## Table of distance to the site's neighbours and change in volume per atom for point defects in crystals that contain nitrogen

The table below gives the distance to the site's neighbours and change in volume per atom of 8 point defects in crystals that contain nitrogen, which I calculated with PET-OMat-S in UPET 0.3.1.

<table>
<tr><th>crystal</th><th>crystal structure</th><th>defect</th><th>mean distance to neighbours (Å)</th><th>change in volume (%)</th></tr>
<tr><td>Y2ScInN4</td><td>I-4m2</td><td>Ti-doped, cell of 32 atoms</td><td>2.23</td><td>−1.4</td></tr>
<tr><td>GaIn3N4</td><td>P3m1</td><td>O-doped, cell of 32 atoms</td><td>2.17</td><td>0.3</td></tr>
<tr><td>Hf2Mo2CN</td><td>Cmmm</td><td>P-doped, cell of 24 atoms</td><td>2.38</td><td>4.5</td></tr>
<tr><td>InN</td><td>zinc blende</td><td>Se-doped, cell of 32 atoms</td><td>2.60</td><td>4.3</td></tr>
<tr><td>Zr3HfN4</td><td>Cmmm</td><td>6.25% P</td><td>2.46</td><td>3.4</td></tr>
<tr><td>ScInN2</td><td>P3m1</td><td>11.1% Ti</td><td>1.96</td><td>−1.6</td></tr>
<tr><td>Ti5NbC3N3</td><td>Cm</td><td>16.7% Se</td><td>2.46</td><td>6.4</td></tr>
<tr><td>Hf4C3N</td><td>Pm-3m</td><td>Sn-doped, cell of 32 atoms</td><td>2.35</td><td>0.5</td></tr>
</table>

I see a general tendency for distance to the site's neighbours and change in volume per atom to increase together. Se-doped InN goes against this. Its distance to the site's neighbours is larger than that of Ti5NbC3N3 with 16.7% Se (2.60 Å against 2.46 Å), yet its change in volume per atom is smaller (4.3 % against 6.4 %).

Se-doped InN has the largest distance to the site's neighbours in the table, at 2.60 Å, and ScInN2 with 11.1% Ti the smallest, at 1.96 Å. Averaged over the 4 crystals that contain indium, the distance to the site's neighbours is 2.24 Å. For the rest it is 2.41 Å.